The formation energy and mean nearest-neighbour distance of crystals of space group I4/mmm

We calculated the formation energy and mean nearest-neighbour distance of 16 crystals of space group I4/mmm. The calculations used rSCAN and were run in VASP.

```
crystal    formation energy (eV/atom)  mean nearest-neighbour distance (Å)
TiNb2N3                       -1.4571                                2.128
Hf2Ti3N5                      -1.9742                                2.135
Hf2W3N5                       -0.7695                                2.152
Hf3Nb2O10                     -3.2952                                2.174
Zr2Hf3O10                     -3.8271                                2.183
ZrTa2C3                       -0.8562                                2.232
ZrHf2C3                       -1.1434                                2.311
HfCo2Si2                      -0.7202                                2.345
HfNi2Si2                      -0.7837                                2.370
NdAu2Si2                      -0.6483                                2.611
BaRh2As2                      -0.9226                                2.644
NdAu2Ge2                      -0.5831                                2.704
W2Mo                           0.0023                                2.729
TaW2                          -0.1161                                2.746
NdAu2Sn2                      -0.5592                                2.902
Sn4PbTe5                      -0.3078                                3.177
```

In general, a higher formation energy goes with a larger mean nearest-neighbour distance. Compare Hf2W3N5 with ZrHf2C3. The formation energy is -0.7695 eV/atom for Hf2W3N5 and -1.1434 eV/atom for ZrHf2C3. The mean nearest-neighbour distance is 2.152 Å for Hf2W3N5 and 2.311 Å for ZrHf2C3, so it is smaller for the crystal with the higher formation energy. TiNb2N3 and Zr2Hf3O10 also break the trend. TiNb2N3 has the higher formation energy (-1.4571 eV/atom against -3.8271 eV/atom), but its mean nearest-neighbour distance is smaller (2.128 Å against 2.183 Å). Of all crystals in the table, Sn4PbTe5 has the largest mean nearest-neighbour distance and TiNb2N3 the smallest. Only one element differs along NdAu2Si2 2.611 Å, NdAu2Ge2 2.704 Å, NdAu2Sn2 2.902 Å, each time one row further down the group. Each step raises the mean nearest-neighbour distance.